# Computed electron affinity and minimum direct gap, films with (0001) faces

The table lists the electron affinity and minimum direct gap of 6 films with (0001) faces, calculated with PBE in VASP. Structures: relaxed in advance with r2SCAN, not with the method used for these values.

| crystal | crystal structure | film | electron affinity (eV) | minimum direct gap (eV) |
|---|---|---|---|---|
| Sc2O3(0001) | P-3m1 | 5.6 Å | 3.12 | 3.919 |
| Si2Ge2Br(0001) | – | 13 Å, H-capped, Br at the surface | 4.90 | 0.605 |
| Si2Ge2Cl(0001) | – | 13 Å, H-capped, Cl at the surface | 5.35 | 0.635 |
| Si2Ge2F(0001) | – | 13 Å, H-capped, F at the surface | 6.63 | 0.585 |
| Si2Ge2H(0001) | – | 13 Å, H-capped, H at the surface | 3.64 | 0.787 |
| SiO2(0001) | P3_221 | 10.9 Å | 4.46 | 3.922 |

Sorting by electron affinity shows a tendency: a larger electron affinity is usually paired with a smaller minimum direct gap. The tendency does not hold for Si2Ge2Cl(0001) and Si2Ge2Br(0001). Although Si2Ge2Cl(0001) has the larger electron affinity, 5.35 eV against 4.90 eV, its minimum direct gap of 0.635 eV is larger than the 0.605 eV of Si2Ge2Br(0001). SiO2(0001) has the largest minimum direct gap in the table, 3.922 eV, and Si2Ge2F(0001) the smallest, 0.585 eV.